This table holds calculated values, not measured ones: the formation energy and volume per atom of 8 crystals of space group P2_1, obtained with PBEsol in VASP.

| crystal | formation energy (eV/atom) | volume per atom (Å³) |
|---|---|---|
| SiGe4Sn | 0.04 | 23.90 |
| WMoSe6 | -0.05 | 24.73 |
| Pd2Sb2PI | -0.28 | 21.62 |
| WMoS6 | -0.36 | 24.45 |
| Ni4Si3Ge | -0.53 | 12.14 |
| NiRuSi2 | -0.69 | 11.96 |
| WSeO6 | -1.18 | 13.11 |
| WMoO6 | -2.12 | 13.97 |

On the whole, the formation energy is higher where the volume per atom is larger, though not in every case. Compare WMoO6 with Ni4Si3Ge. Although WMoO6 has the larger volume per atom, 13.97 Å³ against 12.14 Å³, its formation energy of -2.12 eV/atom is lower than that of Ni4Si3Ge, -0.53 eV/atom. The highest formation energy in the table belongs to SiGe4Sn, at 0.04 eV/atom, and the lowest to WMoO6, at -2.12 eV/atom.